All values in the table were calculated with SevenNet-l3i5 using SevenNet. They cover the mean nearest-neighbour distance and formation energy of 16 crystals that contain bismuth.

| crystal | mean nearest-neighbour distance (Å) | formation energy (eV/atom) |
|---|---|---|
| TlBiSeS (C2/m) | 2.984 | -0.4359 |
| Pd3Bi2S2 (R-3m) | 2.523 | -0.3039 |
| CsBiF4 (R-3m) | 2.447 | -2.6137 |
| BiSbP2O8 (Pm) | 1.647 | -1.9141 |
| Ag3Bi2SbTe6 (P-3m1) | 3.060 | -0.1413 |
| Bi2SeO2 (I4/mmm) | 2.537 | -0.9838 |
| ScPb2BiO6 (Fm-3m) | 2.257 | -1.5584 |
| MgBi2 (P6/mmm) | 3.281 | 0.0664 |
| Li2BiSbS4 (Pmma) | 2.579 | -0.6488 |
| La2AlBiO6 (P4/mmm) | 2.136 | -2.3365 |
| Mg6BiSbAs2 (Aem2) | 2.740 | -0.4089 |
| EuMg2Bi2 (P-3m1) | 3.051 | -0.5584 |
| RbBi2 (cubic Laves) | 3.627 | -0.2971 |
| NbBiO4 (I-4m2) | 2.060 | -1.9598 |
| Li2BiSbO6 (R3) | 2.057 | -1.4350 |
| AuBi8Sb (C222) | 3.053 | 0.0625 |

The mean nearest-neighbour distance follows the formation energy in most cases: a higher formation energy, a larger mean nearest-neighbour distance. Li2BiSbO6 and CsBiF4 do not follow this: Li2BiSbO6 has the higher formation energy (-1.4350 eV/atom against -2.6137 eV/atom), but its mean nearest-neighbour distance is smaller (2.057 Å against 2.447 Å).

Likewise, Pd3Bi2S2 has a higher formation energy than EuMg2Bi2 (-0.3039 eV/atom vs. -0.5584 eV/atom) but the smaller mean nearest-neighbour distance of the two (2.523 Å vs. 3.051 Å). Crystals that contain oxygen, 6 in total, average -1.6979 eV/atom in formation energy. The remaining crystals average -0.5279 eV/atom. The formation energy ranges from -2.6137 eV/atom for CsBiF4 to 0.0664 eV/atom for MgBi2.